### Maximum atomic spin moment and distance to the site's neighbours for a set of point defects in crystals that contain carbon

The table lists the maximum atomic spin moment and distance to the site's neighbours of 6 point defects in crystals that contain carbon, calculated with PBE in Quantum ESPRESSO 7.5.

| crystal | crystal structure | defect | max. spin moment of an atom (μB) | mean distance to neighbours (Å) |
|---|---|---|---|---|
| Ti3Al2W3C4 | P-3m1 | 25% Fe | 2.1 | 2.838 |
| LiBC5 | Amm2 | 25% Ni | 0.5 | 2.381 |
| TiWCN | P3m1 | 25% Ta | 0.5 | 2.203 |
| CrTeC | Pmn2_1 | 12.5% N | 2.2 | 2.093 |
| C | – | F-doped, sheet, cell of 32 atoms | 0.1 | 1.693 |
| NiCO3 | R-3c | 16.7% N | 1.3 | 1.312 |

The distance to the site's neighbours gives no clear guide to the maximum atomic spin moment here. Ti3Al2W3C4 with 25% Fe has the largest distance to the site's neighbours in the table, 2.838 Å. NiCO3 with 16.7% N has the smallest distance to the site's neighbours, 1.312 Å.